## Films with (100) faces: work function and mean nearest-neighbour distance

The table listed the work function and mean nearest-neighbour distance of 8 films with (100) faces, calculated with PBEsol in the unnamed code.

```
crystal         crystal structure                     film  work function (eV)  mean nearest-neighbour distance (Å)
Fe2Ru5B14(100)                  –  10 Å, Fe at the surface                5.10                                1.872
RuB2(100)                       –  10 Å, Ru at the surface                5.08                                1.896
ThPt2B2C(100)              I4/mmm                    7.6 Å                4.52                                1.902
Fe3Ni2Pt(100)                Pmma                    3.6 Å                4.84                                2.402
ThOsSi3(100)                 I4mm                   10.5 Å                4.16                                2.496
YPd2Ge2(100)               I4/mmm                    8.4 Å                4.34                                2.560
Ta5NbV(100)                     –   10 Å, V at the surface                4.20                                2.699
Ta6Nb(100)                   C2/m                   15.4 Å                4.15                                2.772
```

The largest work function was calculated for Fe2Ru5B14(100), at 5.10 eV, and the smallest work function for Ta6Nb(100), at 4.15 eV. The table showed a tendency for crystals of larger work function to have a smaller mean nearest-neighbour distance. The tendency did not hold for Fe3Ni2Pt(100) and ThPt2B2C(100). With a larger work function (4.84 eV against 4.52 eV), Fe3Ni2Pt(100) nevertheless had the larger mean nearest-neighbour distance of the two (2.402 Å against 1.902 Å).